### Worked example: surface energy, ionisation energy and minimum direct gap of films that contain sulfur

Here are 13 films that contain sulfur together with their surface energy, ionisation energy and minimum direct gap. These values are calculated, not measured: the method is r2SCAN, and the program is GPAW.

```json
[
  {"crystal": "ZnHgSeS(11-20)", "crystal structure": "R3m", "film": "4.0 Å", "surface energy (J/m²)": 0.18, "ionisation energy (eV)": 6.019, "minimum direct gap (eV)": 2.16},
  {"crystal": "K2S(111)", "crystal structure": "antifluorite", "film": "12.9 Å", "surface energy (J/m²)": 0.20, "ionisation energy (eV)": 3.324, "minimum direct gap (eV)": 2.64},
  {"crystal": "Tl3AsSe2S(010)", "crystal structure": "Cm", "film": "14.4 Å", "surface energy (J/m²)": 0.24, "ionisation energy (eV)": 4.795, "minimum direct gap (eV)": 1.32},
  {"crystal": "Cd4TeSeS2(010)", "crystal structure": "Cm", "film": "6.4 Å", "surface energy (J/m²)": 0.34, "ionisation energy (eV)": 5.958, "minimum direct gap (eV)": 2.12},
  {"crystal": "Cd2SeS(100)", "crystal structure": "Pmn2_1", "film": "4.2 Å", "surface energy (J/m²)": 0.35, "ionisation energy (eV)": 6.084, "minimum direct gap (eV)": 2.37},
  {"crystal": "Pb5SeS4(100)", "crystal structure": "C2/m", "film": "12.3 Å", "surface energy (J/m²)": 0.40, "ionisation energy (eV)": 4.977, "minimum direct gap (eV)": 1.24},
  {"crystal": "TaTlS3(010)", "crystal structure": "Pnma", "film": "5.2 Å", "surface energy (J/m²)": 0.40, "ionisation energy (eV)": 6.476, "minimum direct gap (eV)": 1.54},
  {"crystal": "CuAgS(010)", "crystal structure": "Cmcm", "film": "10.1 Å", "surface energy (J/m²)": 0.44, "ionisation energy (eV)": 4.948, "minimum direct gap (eV)": 1.09},
  {"crystal": "SrS(001)", "crystal structure": "rock salt", "film": "9.0 Å", "surface energy (J/m²)": 0.46, "ionisation energy (eV)": 4.730, "minimum direct gap (eV)": 3.06},
  {"crystal": "Zn3SeS2(010)", "crystal structure": "Imm2", "film": "17.3 Å", "surface energy (J/m²)": 0.55, "ionisation energy (eV)": 6.025, "minimum direct gap (eV)": 2.45},
  {"crystal": "CdS(10-10)", "crystal structure": "NiAs type", "film": "9.9 Å", "surface energy (J/m²)": 0.58, "ionisation energy (eV)": 5.949, "minimum direct gap (eV)": 1.07},
  {"crystal": "BeS(110)", "crystal structure": "zinc blende", "film": "10.3 Å", "surface energy (J/m²)": 0.70, "ionisation energy (eV)": 6.777, "minimum direct gap (eV)": 3.98},
  {"crystal": "RbYS2(11-20)", "crystal structure": "R-3m", "film": "6.1 Å", "surface energy (J/m²)": 0.77, "ionisation energy (eV)": 4.263, "minimum direct gap (eV)": 2.18}
]
```

In this set of crystals, knowing the surface energy tells us little about the minimum direct gap. Of all the crystals listed, BeS(110) has the largest minimum direct gap, 3.98 eV, while CdS(10-10) has the smallest, 1.07 eV.